For 13 films with (100) faces, PBE calculations in FLEUR yield the density of states near the Fermi level and surface energy shown in the table.

<table>
<tr><th>crystal</th><th>crystal structure</th><th>film</th><th>DOS within 0.2 eV of the Fermi level (states/eV per atom)</th><th>surface energy (J/m²)</th></tr>
<tr><td>Ag3Pd(100)</td><td>Pnnm</td><td>5.0 Å</td><td>0.4</td><td>0.86</td></tr>
<tr><td>TiAu3(100)</td><td>I4/mmm</td><td>6.4 Å</td><td>0.8</td><td>1.19</td></tr>
<tr><td>Cu6Pt(100)</td><td>C2/m</td><td>12.9 Å</td><td>0.4</td><td>1.40</td></tr>
<tr><td>TiGa3(100)</td><td>I4/mmm</td><td>9.5 Å</td><td>0.7</td><td>1.42</td></tr>
<tr><td>CuAu2Pt3(100)</td><td>C2/m</td><td>17.3 Å</td><td>0.6</td><td>1.47</td></tr>
<tr><td>TiNb(100)</td><td>Cmmm</td><td>8.2 Å</td><td>1.4</td><td>1.91</td></tr>
<tr><td>TaAl3(100)</td><td>I4/mmm</td><td>7.7 Å</td><td>0.5</td><td>1.98</td></tr>
<tr><td>TiCu(100)</td><td>P4/nmm</td><td>7.8 Å</td><td>1.0</td><td>2.04</td></tr>
<tr><td>FeNi(100)</td><td>P4/nmm</td><td>7.5 Å</td><td>1.1</td><td>2.39</td></tr>
<tr><td>PdIr4(100)</td><td>C2/m</td><td>11.9 Å</td><td>1.2</td><td>2.45</td></tr>
<tr><td>WMo6(100)</td><td>C2/m</td><td>9.0 Å</td><td>0.8</td><td>2.95</td></tr>
<tr><td>NbW(100)</td><td>Cmme</td><td>9.7 Å</td><td>1.2</td><td>3.23</td></tr>
<tr><td>TaW(100)</td><td>Cmmm</td><td>11.3 Å</td><td>1.1</td><td>3.45</td></tr>
</table>

The surface energy ranges from 0.86 J/m² for Ag3Pd(100) up to 3.45 J/m² for TaW(100). A higher surface energy usually goes with a higher density of states near the Fermi level in this set. WMo6(100) and TiNb(100) go the other way. WMo6(100) has the higher surface energy, 2.95 J/m² against 1.91 J/m², and still its density of states near the Fermi level is lower, 0.8 states/eV per atom against 1.4 states/eV per atom. The 3 crystals that contain tungsten have a mean surface energy of 3.21 J/m², the others 1.71 J/m².